Listed here are 14 crystals of space group Pm with their shear modulus and formation energy. I obtained every value from PET-OMAD-S calculations run in UPET.

| crystal | shear modulus (GPa) | formation energy (eV/atom) |
|---|---|---|
| Ta3Nb5N8 | 175.4 | -1.3196 |
| Zr3Hf5C2N6 | 151.7 | -1.7462 |
| Ti3TaSi4 | 102.0 | -0.7914 |
| ZrTiMo2Si4 | 98.4 | -0.6261 |
| ZrHfTi2Si4 | 92.1 | -0.8883 |
| Zr3TiSi4 | 91.9 | -0.9696 |
| HfTiTa2Si8 | 83.3 | -0.5352 |
| Sc2V2AlGaAs2 | 59.5 | -0.4951 |
| Pd4Si3Ge | 57.0 | -0.5944 |
| TiPdPt2Si3Ge | 53.4 | -0.5954 |
| Ga3InSb2As2 | 27.2 | -0.1734 |
| Al2Cu3Ag3 | 23.1 | -0.0960 |
| MgZn2CdTe4 | 16.3 | -0.4816 |
| Cd3HgTe2Se2 | 13.0 | -0.3822 |

Al2Cu3Ag3 has the highest formation energy in the table, at -0.0960 eV/atom, and Zr3Hf5C2N6 the lowest, at -1.7462 eV/atom. On the whole, the shear modulus falls as the formation energy rises, though not for every pair. The tendency does not hold for Ti3TaSi4 and Zr3TiSi4. Although Ti3TaSi4 has the higher formation energy, -0.7914 eV/atom compared with -0.9696 eV/atom, its shear modulus of 102.0 GPa is higher than the 91.9 GPa of Zr3TiSi4.